# Crystals of space group Imm2 compared by minimum direct gap and Debye temperature

Using GPAW with PBEsol, we calculated the minimum direct gap and Debye temperature of 10 crystals of space group Imm2. Here are the numbers.

```json
[
  {"crystal": "Al3AsP2", "minimum direct gap (eV)": 1.450, "elastic Debye temperature (K)": 468.3},
  {"crystal": "Al5As4P", "minimum direct gap (eV)": 1.300, "elastic Debye temperature (K)": 402.8},
  {"crystal": "Al3Sb2As", "minimum direct gap (eV)": 1.085, "elastic Debye temperature (K)": 308.1},
  {"crystal": "Al5SbAs4", "minimum direct gap (eV)": 0.846, "elastic Debye temperature (K)": 355.4},
  {"crystal": "Al5Sb2As3", "minimum direct gap (eV)": 0.682, "elastic Debye temperature (K)": 333.2},
  {"crystal": "AlB2As3", "minimum direct gap (eV)": 0.630, "elastic Debye temperature (K)": 529.4},
  {"crystal": "ZnCd2Se3", "minimum direct gap (eV)": 0.618, "elastic Debye temperature (K)": 209.2},
  {"crystal": "Si2Ge3Sn", "minimum direct gap (eV)": 0.525, "elastic Debye temperature (K)": 366.4},
  {"crystal": "Si5Sn", "minimum direct gap (eV)": 0.488, "elastic Debye temperature (K)": 469.9},
  {"crystal": "Cd5TeSe2S2", "minimum direct gap (eV)": 0.252, "elastic Debye temperature (K)": 192.1}
]
```

- We see no clear link between the minimum direct gap and the Debye temperature for these crystals.
- The highest Debye temperature in the table belongs to AlB2As3 (529.4 K), and the lowest to Cd5TeSe2S2 (192.1 K).
- A good pair to compare is AlB2As3 and ZnCd2Se3. Their minimum direct gaps are close, at 0.630 eV and 0.618 eV, while their Debye temperatures are well apart, at 529.4 K and 209.2 K.